We compute the volume per atom and density of 13 crystals that contain hafnium with SevenNet-0, using SevenNet, and collect the results in the table. Unlike the other columns, the mean atomic mass depends only on the formula.

```json
[
  {"crystal": "Hf2NiPtGe2", "structure": "R3m", "mean atomic mass (u)": 126, "volume per atom (Å³)": 18.154, "density (g/cm³)": 11.5},
  {"crystal": "HfAl", "structure": "WC type", "mean atomic mass (u)": 103, "volume per atom (Å³)": 19.629, "density (g/cm³)": 8.7},
  {"crystal": "Hf2SiC", "structure": "R-3m", "mean atomic mass (u)": 99, "volume per atom (Å³)": 15.775, "density (g/cm³)": 10.4},
  {"crystal": "HfTiSe4", "structure": "Pm", "mean atomic mass (u)": 90, "volume per atom (Å³)": 22.118, "density (g/cm³)": 6.8},
  {"crystal": "HfPbSO2", "structure": "P4/mmm", "mean atomic mass (u)": 90, "volume per atom (Å³)": 17.379, "density (g/cm³)": 8.6},
  {"crystal": "CaHf2PbO6", "structure": "P4/mmm", "mean atomic mass (u)": 70, "volume per atom (Å³)": 14.052, "density (g/cm³)": 8.3},
  {"crystal": "HfNb4C2N3", "structure": "R3m", "mean atomic mass (u)": 62, "volume per atom (Å³)": 11.364, "density (g/cm³)": 9.0},
  {"crystal": "Hf3TiO8", "structure": "Amm2", "mean atomic mass (u)": 59, "volume per atom (Å³)": 11.032, "density (g/cm³)": 8.9},
  {"crystal": "Hf2TiO6", "structure": "P-3m1", "mean atomic mass (u)": 56, "volume per atom (Å³)": 10.410, "density (g/cm³)": 8.9},
  {"crystal": "ZrHfSiO6", "structure": "P2", "mean atomic mass (u)": 44, "volume per atom (Å³)": 21.218, "density (g/cm³)": 3.4},
  {"crystal": "YSc3ZrHfO10", "structure": "Cm", "mean atomic mass (u)": 41, "volume per atom (Å³)": 14.379, "density (g/cm³)": 4.7},
  {"crystal": "HfSi2GeO8", "structure": "P-1", "mean atomic mass (u)": 36, "volume per atom (Å³)": 9.517, "density (g/cm³)": 6.3},
  {"crystal": "HfB2O5", "structure": "P2_1/c", "mean atomic mass (u)": 35, "volume per atom (Å³)": 8.650, "density (g/cm³)": 6.7}
]
```

The density ranges from 3.4 g/cm³ for ZrHfSiO6 to 11.5 g/cm³ for Hf2NiPtGe2. Where the density is higher, the mean atomic mass is usually higher too.

Hf2TiO6 and HfTiSe4 run against this tendency: Hf2TiO6 has the higher density of the two (8.9 g/cm³ against 6.8 g/cm³), yet its mean atomic mass, 56 u, is lower than that of HfTiSe4, 90 u. Although the atoms of HfTiSe4 are heavier than those of Hf2TiO6, HfTiSe4 has the lower density. Density is mean atomic mass over volume per atom, and the volume per atom of HfTiSe4 (22.118 Å³) exceeds that of Hf2TiO6 (10.410 Å³). Compare HfTiSe4 and HfB2O5: the density is almost equal (6.8 g/cm³, 6.7 g/cm³), whereas the mean atomic mass differs clearly (90 u, 35 u).